**Results for crystals of three elements: effective electron mass, mean nearest-neighbour distance and minimum direct gap**

The effective electron mass, mean nearest-neighbour distance and minimum direct gap of 7 crystals of three elements follow, all computed in the unnamed plane-wave code with revPBE.

| crystal | structure | electron mass (mₑ) | mean nearest-neighbour distance (Å) | minimum direct gap (eV) |
|---|---|---|---|---|
| BaBe3O4 | P-62c | 0.5 | 1.7508 | 4.5 |
| Zr3HfO8 | P-4m2 | 0.9 | 2.0762 | 4.1 |
| ScAlO3 | cubic perovskite | 0.7 | 1.9854 | 2.2 |
| Zr2Pb3O7 | I4/mmm | 0.4 | 2.2267 | 2.2 |
| HfGe5N8 | Pm | 0.2 | 1.8771 | 1.5 |
| Ge5SnN8 | Pm | 0.2 | 1.8763 | 1.2 |
| Zr3HfS8 | P-4m2 | 0.2 | 2.5586 | 0.9 |

Of all entries, BaBe3O4 has the largest minimum direct gap, 4.5 eV, and Zr3HfS8 the smallest, 0.9 eV. Crystals with a larger minimum direct gap tend to have a larger effective electron mass as well. Exceptions exist, among them BaBe3O4 and Zr3HfO8. The minimum direct gap of BaBe3O4 is larger (4.5 eV versus 4.1 eV), while its effective electron mass is smaller (0.5 mₑ versus 0.9 mₑ). The 4 crystals that contain oxygen have a mean minimum direct gap of 3.2 eV, the rest 1.2 eV.